The elastic constant C11, minimum direct gap, bulk modulus and mean nearest-neighbour distance below were calculated for 8 crystals of three elements with r2SCAN+D4, using the unnamed code.

| crystal | structure | C11 (GPa) | minimum direct gap (eV) | bulk modulus (GPa) | mean nearest-neighbour distance (Å) |
|---|---|---|---|---|---|
| InCuO2 | P6_3/mmc | 193.4 | 1.214 | 143 | 1.9132 |
| CaMg2N2 | P-3m1 | 235.8 | 2.821 | 112 | 2.2061 |
| Al3BP4 | P-43m | 167.3 | 1.533 | 105 | 2.1666 |
| GaAlSb2 | R3m | 107.1 | 0.717 | 56 | 2.6514 |
| H4NF | P6_3mc | 38.6 | 6.840 | 31 | 1.1425 |
| Bi2Te2S | R-3m | 77.5 | 0.655 | 28 | 3.0191 |
| In2SeS | P-3m1 | 74.0 | 1.061 | 27 | 2.5845 |
| K3SI | R3 | 19.0 | 2.266 | 12 | 3.1534 |

The highest elastic constant C11 belongs to CaMg2N2 (235.8 GPa), the lowest to K3SI (19.0 GPa). As elastic constant C11 rises, bulk modulus mostly rises too.

Compare CaMg2N2 with InCuO2. With 235.8 GPa, CaMg2N2 has the higher elastic constant C11 (against 193.4 GPa), yet its bulk modulus of 112 GPa is lower than the 143 GPa of InCuO2. Mean elastic constant C11: 56.8 GPa for the 3 crystals that contain sulfur, 148.4 GPa for the rest.